Crystals of space group R3 and their band gap, formation energy and net spin moment per atom

We calculated the band gap, formation energy and net spin moment per atom of 11 crystals of space group R3 with PBE, using VASP 6.6.1. The results are given in the table. Unlike the other columns, the mean atomic mass comes from the formula, not from the calculations.

```
crystal	mean atomic mass (u)	band gap (eV)	formation energy (eV/atom)	net moment per atom (μB)
VMnCrAlO6	28.1	0.0	-2.1937	0.9
MnSnSe3	82.1	0.0	-0.3782	0.7
AlFeBi2O6	59.7	0.9	-1.6272	0.5
ScFe3O6	30.8	0.5	-1.8054	0.5
Li2NbOsO6	39.3	0.0	-1.9311	0.2
SrMnFeAsO6	36.9	0.8	-1.7144	0.2
V2AgSbO6	42.8	0.0	-1.7105	0.2
Nb3CoAgMo3	91.7	0.0	0.1534	0.2
KNiP3O9	23.9	1.8	-2.0314	0.1
Co3NiO6	33.1	0.0	-0.9981	0.1
TiMn2BiO6	46.3	0.0	-1.8695	0.1
```

The formation energy tends to be higher in crystals whose mean atomic mass is higher. TiMn2BiO6 and Co3NiO6 go against this tendency. The mean atomic mass of TiMn2BiO6 is higher (46.3 u against 33.1 u), yet its formation energy is lower (−1.8695 eV/atom against −0.9981 eV/atom). Li2NbOsO6 and ScFe3O6 are also an exception. Li2NbOsO6 has the higher mean atomic mass (39.3 u against 30.8 u), yet its formation energy is lower (−1.9311 eV/atom against −1.8054 eV/atom). The highest formation energy in the table is that of Nb3CoAgMo3, 0.1534 eV/atom. The lowest is that of VMnCrAlO6, −2.1937 eV/atom.